Calculated minimum direct gaps are given here for 16 crystals that contain aluminium. The method is r2SCAN+rVV10, and the program is VASP. Before these calculations, all structures were relaxed with PBEsol. The mean atomic mass is taken from the formula, not from the calculations.

```
crystal     structure  minimum direct gap (eV)  mean atomic mass (u)
Sc2AlGaO6          R3                      5.5                  28.3
AlBN2          Pmn2_1                      5.1                  16.5
ScAl3N4            Cm                      4.4                  22.7
Al2Ge2O7         C2/c                      4.2                  28.3
ZnAl4CdO8       F-43m                      3.9                  29.6
ScZnAlO4          R3m                      3.8                  28.8
TaAlO4         I4_1md                      3.2                  45.3
YAlGaN3            Cm                      2.9                  37.9
GaAlN2         P4/mmm                      2.8                  31.2
Al4As3P           R3m                      2.6                  45.5
Sc3AlN4         P-6m2                      2.1                  27.2
Sc2Al2InN5       Immm                      2.0                  32.9
Al2InN3          P3m1                      1.6                  35.1
YAlIn2N4           Pm                      1.0                  50.2
Al4Sb3P           R3m                      0.6                  63.0
ScAlSeS2         P2/m                      0.2                  43.0
```

The minimum direct gap is largest for Sc2AlGaO6 (5.5 eV). It is smallest for ScAlSeS2 (0.2 eV). In most pairs of crystals, the one with the larger minimum direct gap has the lower mean atomic mass. One exception is ZnAl4CdO8. Its minimum direct gap of 3.9 eV exceeds the 2.1 eV of Sc3AlN4. Its mean atomic mass, 29.6 u, is nevertheless higher than the 27.2 u of Sc3AlN4.